Calculated values of density of states near the Fermi level, mean nearest-neighbour distance and density follow for 10 crystals that contain tin. Method: r2SCAN. Program: VASP. Mean atomic mass is not a calculated result. It follows from the formula.

| crystal | DOS within 0.2 eV of the Fermi level (states/eV per atom) | mean nearest-neighbour distance (Å) | mean atomic mass (u) | density (g/cm³) |
|---|---|---|---|---|
| Ni4GeSn (P-6m2) | 0.602 | 2.420 | 71.0 | 9.343 |
| SiGe2Sn3 (Cm) | 0.034 | 2.537 | 88.2 | 5.212 |
| SiGe5Sn4 (R3m) | 0.079 | 2.570 | 86.6 | 5.261 |
| MgSnAs2 (P3m1) | 0.071 | 2.582 | 73.2 | 4.384 |
| ZrGe5Sn4 (R3m) | 0.198 | 2.603 | 92.9 | 5.320 |
| NiCu4PdSn2 (Pmm2) | 0.376 | 2.617 | 82.1 | 9.670 |
| Ni3Sn2Bi2 (C2/m) | 0.431 | 2.640 | 118.8 | 10.233 |
| ZrRu2Sn (Heusler) | 0.086 | 2.788 | 103.0 | 10.252 |
| Au3PdSn4 (P2/m) | 0.321 | 2.790 | 146.5 | 10.972 |
| SnTeS (R3m) | 0.643 | 2.814 | 92.8 | 5.518 |

The tendency is for the mean atomic mass to be higher in crystals whose mean nearest-neighbour distance is larger. SnTeS goes against this. Its mean nearest-neighbour distance is larger than that of Ni3Sn2Bi2 (2.814 Å against 2.640 Å), yet its mean atomic mass is lower (92.8 u against 118.8 u). For ZrRu2Sn and Au3PdSn4 the mean nearest-neighbour distance is nearly equal, 2.788 Å against 2.790 Å, whilst the mean atomic mass is 103.0 u against 146.5 u.